The table lists the elastic constant C13, lattice parameter a and elastic constant C33 of 9 crystals of space group I-42m that contain sulfur, all calculated with r2SCAN in GPAW 26.7.0.

```json
[
  {"crystal": "Be2GaCuS4", "C13 (GPa)": 72, "a (Å)": 5.090, "C33 (GPa)": 143.0},
  {"crystal": "Zn2InCuS4", "C13 (GPa)": 64, "a (Å)": 5.449, "C33 (GPa)": 102.5},
  {"crystal": "GaInAg2S4", "C13 (GPa)": 56, "a (Å)": 5.503, "C33 (GPa)": 87.3},
  {"crystal": "Na2CdSiS4", "C13 (GPa)": 30, "a (Å)": 5.514, "C33 (GPa)": 66.6},
  {"crystal": "Zn2AlAgS4", "C13 (GPa)": 65, "a (Å)": 5.533, "C33 (GPa)": 97.9},
  {"crystal": "CdAg2SiS4", "C13 (GPa)": 55, "a (Å)": 5.548, "C33 (GPa)": 80.3},
  {"crystal": "InCd2CuS4", "C13 (GPa)": 59, "a (Å)": 5.681, "C33 (GPa)": 85.9},
  {"crystal": "AlCd2AgS4", "C13 (GPa)": 58, "a (Å)": 5.819, "C33 (GPa)": 75.5},
  {"crystal": "SrLi2GeS4", "C13 (GPa)": 30, "a (Å)": 6.578, "C33 (GPa)": 56.9}
]
```

The lattice parameter a and the elastic constant C33 tend to move in opposite directions: a larger lattice parameter a usually comes with a lower elastic constant C33. InCd2CuS4 and Na2CdSiS4 go against the tendency. With 5.681 Å against 5.514 Å, the lattice parameter a of InCd2CuS4 is larger, while its elastic constant C33, 85.9 GPa, is higher than that of Na2CdSiS4, 66.6 GPa. Of all entries, SrLi2GeS4 shows the largest lattice parameter a and Be2GaCuS4 the smallest lattice parameter a.